### Elastic constant C33, Poisson's ratio, minimum optical phonon frequency and maximum zone-centre phonon frequency without LO shift of crystals of three elements

The following table contains elastic constant C33, Poisson's ratio, minimum optical phonon frequency and maximum zone-centre phonon frequency without LO shift for 13 crystals of three elements. The values were calculated with SevenNet 0.13.0 at the SevenNet-l3i5 level.

```
crystal   structure  C33 (GPa)  Poisson's ratio  min. optical phonon at Γ (cm⁻¹)  max. phonon at Γ, no LO shift (cm⁻¹)
TiTaMo6      P4/mmm     299.18             0.41                            109.5                                215.66
AlInSe3         R32      96.14             0.37                             43.2                                258.57
Mn6GeSn      P4/mmm     156.28             0.26                            110.9                                269.42
BaPt2Se3   P4_12_12      56.58             0.44                             19.5                                270.14
AlAgAu          R3m     198.62             0.42                             55.0                                301.00
BaZn4Si3     P4/mmm      95.87             0.33                             54.1                                307.26
Mg4ZnO5        I4/m     248.07             0.25                            182.9                                488.75
Al3P2N        I-4m2     107.81             0.29                            134.8                                505.29
ZrNbC          P3m1     246.43             0.31                            152.0                                521.71
ScIn5N6          R3     196.28             0.34                             84.5                                550.39
HfTaC2       P4/mmm     601.64             0.25                            124.4                                552.67
TiSiO4       I4_1md     521.69             0.28                            122.4                                841.48
SiCO4        I4_1md     212.18             0.31                            172.7                               2542.77
```

Crystals with a higher minimum optical phonon frequency tend to have a lower Poisson's ratio. This tendency is not followed by ZrNbC and Mn6GeSn. Although ZrNbC has the higher minimum optical phonon frequency (152.0 cm⁻¹ against 110.9 cm⁻¹), its Poisson's ratio is higher (0.31 against 0.26). The minimum optical phonon frequency ranges from 19.5 cm⁻¹ for BaPt2Se3 to 182.9 cm⁻¹ for Mg4ZnO5. The Poisson's ratio is 0.41 for TiTaMo6 and 0.26 for Mn6GeSn, a clear difference, even though the minimum optical phonon frequency is almost the same (109.5 cm⁻¹ and 110.9 cm⁻¹). Averaged over the 3 crystals that contain oxygen, the minimum optical phonon frequency is 159.3 cm⁻¹. For the other crystals the average is 88.8 cm⁻¹.